# Band gap and ionisation energy of sheets that contain chlorine

Listed below are 9 sheets that contain chlorine together with their band gap and ionisation energy. These values were obtained from calculations with LDA performed in Quantum ESPRESSO. Before these calculations, the structures were relaxed with PBE+D3(BJ).

```
crystal            form  band gap (eV)  ionisation energy (eV)
HfCdCl6    single layer            3.5                   8.131
HfNCl          2 layers            2.1                   6.407
AlClO          2 layers            5.6                   8.016
CaMgCl4        2 layers            5.0                   8.252
CdCl2          4 layers            3.3                   8.096
ZrNCl      single layer            1.9                   6.923
YScCl6     single layer            4.0                   8.396
ZrHfN2Cl2  single layer            2.1                   6.923
PdPtCl4        2 layers            1.0                   6.528
```

The largest band gap in the table was found for AlClO (5.6 eV), the smallest for PdPtCl4 (1.0 eV). In most cases, a larger band gap was accompanied by a higher ionisation energy.

An exception to this tendency was AlClO: its band gap was larger than that of HfCdCl6 (5.6 eV against 3.5 eV), yet its ionisation energy was lower (8.016 eV against 8.131 eV). The 3 crystals that contain nitrogen had a mean band gap of 2.0 eV, against 3.7 eV for the others.